# Table of electron affinity, ionisation energy and minimum direct gap for sheets that contain zirconium

The table lists the electron affinity, ionisation energy and minimum direct gap of 11 sheets that contain zirconium, which we calculate with LDA in SIESTA 5.4.2. The crystal structures come from an earlier relaxation with PBE+D3(BJ).

```
crystal,form,electron affinity (eV),ionisation energy (eV),minimum direct gap (eV)
ZrCl2,2 layers,3.3,4.176,1.55
ZrHfSeS5,2 layers,5.2,5.813,0.78
ZrHfSe4,2 layers,5.4,5.690,0.27
ZrHf2Se6,3 layers,5.4,5.684,1.14
ZrHf4S10,2 layers,5.5,6.377,0.96
Zr2TiSnN4Cl4,single layer,5.5,6.823,1.29
ZrSe2,5 layers,5.5,5.699,0.95
Zr2HfTiS8,single layer,5.7,6.358,1.02
ZrHfSnSe6,2 layers,5.8,6.013,0.78
ZrMo2O8,2 layers,5.9,8.919,3.15
ZrTi2SnS8,single layer,6.0,6.237,0.45
```

ZrTi2SnS8 has the largest electron affinity in the table, 6.0 eV, and ZrCl2 has the smallest electron affinity, 3.3 eV. In most cases, a higher ionisation energy goes with a larger electron affinity. The tendency does not hold for ZrHf4S10 and ZrHfSnSe6. Although ZrHf4S10 has the higher ionisation energy of the two, 6.377 eV against 6.013 eV, its electron affinity of 5.5 eV is smaller than the 5.8 eV of ZrHfSnSe6.